Outward shift of the neighbours, defect formation energy and maximum shift of a host atom of point defects in crystals that contain phosphorus

Calculated values (r2SCAN, VASP) of the outward shift of the neighbours, defect formation energy and maximum shift of a host atom for 7 point defects in crystals that contain phosphorus follow.

| crystal | crystal structure | defect | mean outward shift of neighbours (Å) | defect formation energy (eV) | max. shift of a host atom (Å) |
|---|---|---|---|---|---|
| AlGa4In3P8 | Pm | P vacancy (site 2 of 8), cell of 31 atoms | 0.0 | 4.1 | 0.5 |
| Al2Ga2SbAs2P | Fmm2 | P vacancy, cell of 31 atoms | −0.1 | 3.8 | 0.5 |
| CuP2 | P2_1/c | P-on-Cu antisite, cell of 24 atoms | 0.1 | 2.4 | 0.4 |
| InP | rock salt | In-on-P antisite, cell of 32 atoms | 0.2 | 0.3 | 0.2 |
| Ga7Sb2As4P | R3m | As-on-Ga antisite (site 5 of 7), cell of 42 atoms | 0.1 | 2.3 | 0.2 |
| AlInAsP | P3m1 | P-on-Al antisite, cell of 36 atoms | 0.0 | 3.0 | 0.1 |
| Al2Ga4As3P3 | Pm | Al-on-Ga antisite (next to 2 As and 2 P), cell of 24 atoms | 0.0 | −0.4 | 0.0 |

Defect formation energy ranges from −0.4 eV for the Al-on-Ga antisite in Al2Ga4As3P3 to 4.1 eV for the P vacancy in AlGa4In3P8. Where the defect formation energy is higher, the maximum shift of a host atom is mostly larger too. An exception: the P-on-Al antisite in AlInAsP, with defect formation energy 3.0 eV, has a maximum shift of a host atom of 0.1 Å, while the In-on-P antisite in InP, with defect formation energy 0.3 eV, has 0.2 Å. So the P-on-Al antisite in AlInAsP has the higher defect formation energy, but its maximum shift of a host atom is smaller. The energies are for neutral defects, with the pure elements as the source and sink of atoms.